## Point defects in crystals that contain zinc: computed maximum shift of a host atom, gap between filled and empty levels and outward shift of the neighbours

The table below lists maximum shift of a host atom, gap between filled and empty levels and outward shift of the neighbours for 8 point defects in crystals that contain zinc, all calculated with PBEsol in the unnamed code.

| crystal | crystal structure | defect | max. shift of a host atom (Å) | gap between filled and empty levels (eV) | mean outward shift of neighbours (Å) |
|---|---|---|---|---|---|
| Zn4SeS3 | P-43m | Se-on-S antisite, cell of 32 atoms | 0.1 | 1.8 | 0.089 |
| Zn3CdHg3Te7 | R3m | Hg-on-Zn antisite (site 3 of 3), cell of 42 atoms | 0.2 | 0.0 | 0.146 |
| Ca3Zn2Cu2P4 | P-3m1 | Ca-on-Zn antisite, cell of 44 atoms | 0.2 | 0.0 | 0.156 |
| CaZnBiF | P4/nmm | Ca-on-Zn antisite, cell of 32 atoms | 0.2 | 0.3 | 0.110 |
| Zn3HgS4 | P-4m2 | S-on-Hg antisite, +1.2% biaxial strain in the (001) plane, cell of 32 atoms | 0.5 | 0.9 | -0.043 |
| Mg2ZnCdO4 | P4/mmm | O vacancy (next to 2 Cd and 4 Mg), cell of 31 atoms | 0.6 | 1.2 | -0.087 |
| MgZn2Te3 | Imm2 | Te vacancy (next to 2 Mg and 2 Zn), cell of 29 atoms | 0.9 | 1.6 | -0.328 |
| MgZn2Cd2Te5 | R3m | Te vacancy (next to 1 Mg and 3 Zn), cell of 29 atoms | 1.0 | 1.0 | -0.302 |

Averaged over the 3 crystals that contain magnesium, the gap between filled and empty levels is 1.3 eV. The others average 0.6 eV. In most cases a larger outward shift of the neighbours goes along with a smaller gap between filled and empty levels. Compare the Se-on-S antisite in Zn4SeS3 with the Te vacancy in MgZn2Cd2Te5: the Se-on-S antisite in Zn4SeS3 has the larger outward shift of the neighbours, 0.089 Å against -0.302 Å, and still its gap between filled and empty levels is larger, 1.8 eV against 1.0 eV.